For each of 9 crystals that contain yttrium, the table gives formation energy, effective electron mass, volume per atom and band gap. Values are results of PBEsol calculations carried out with VASP.

```
crystal,structure,formation energy (eV/atom),electron mass (mₑ),volume per atom (Å³),band gap (eV)
Y3AlIn2N6,P31m,-1.01,0.163,15.58,0.71
Y2GaN3,I4/mmm,-1.17,0.238,13.07,0.60
YAl2GaN4,Cm,-1.14,0.242,12.43,2.11
YSc2In2N5,C2/c,-1.12,0.697,12.40,1.51
YSc3InN5,Cmcm,-1.53,0.285,12.17,0.33
YSc3AlInN6,Cm,-1.47,0.370,11.56,0.80
YSc2AlO6,R3,-3.44,1.638,11.41,4.39
Y2Al3GaIn2O12,R3,-2.64,0.344,11.04,3.16
YbYH2O4,Pm,-2.80,0.444,10.43,4.02
```

In general, the effective electron mass is larger where the band gap is larger. The relation is a tendency, not a rule. Y3AlIn2N6 and YSc3InN5 do not follow this tendency. Y3AlIn2N6 has the larger band gap (0.71 eV against 0.33 eV), but its effective electron mass (0.163 mₑ) is smaller than that of YSc3InN5 (0.285 mₑ).